### Table of elastic constant C44, shear modulus and electron mean free path at 300 K for crystals that contain silver

We calculated the elastic constant C44, shear modulus and electron mean free path at 300 K of 8 crystals that contain silver with PBEsol, using the unnamed plane-wave code, and collected the results in the table below.

```
crystal,structure,C44 (GPa),shear modulus (GPa),electron mean free path at 300 K (nm)
Ag3Pt,P6_3/mmc,37,45,41.19
TaAlCuAg,P4mm,105,70,14.48
YAg2B2C,I4/mmm,35,54,8.45
NiAgSn2,P-3m1,55,38,12.85
Al3Co2Ag,P4/mmm,86,68,15.79
TiAg3,P4/mmm,60,35,6.17
InCuAg,half-Heusler,14,15,16.62
AgAuSn2,P-3m1,30,22,10.30
```

Broadly speaking, the crystals whose elastic constant C44 is higher are also the ones whose shear modulus is higher. The trend does not hold for TiAg3 and YAg2B2C. The elastic constant C44 is 60 GPa for TiAg3 and 35 GPa for YAg2B2C, while the shear modulus is 35 GPa for TiAg3, which is lower than the 54 GPa of YAg2B2C.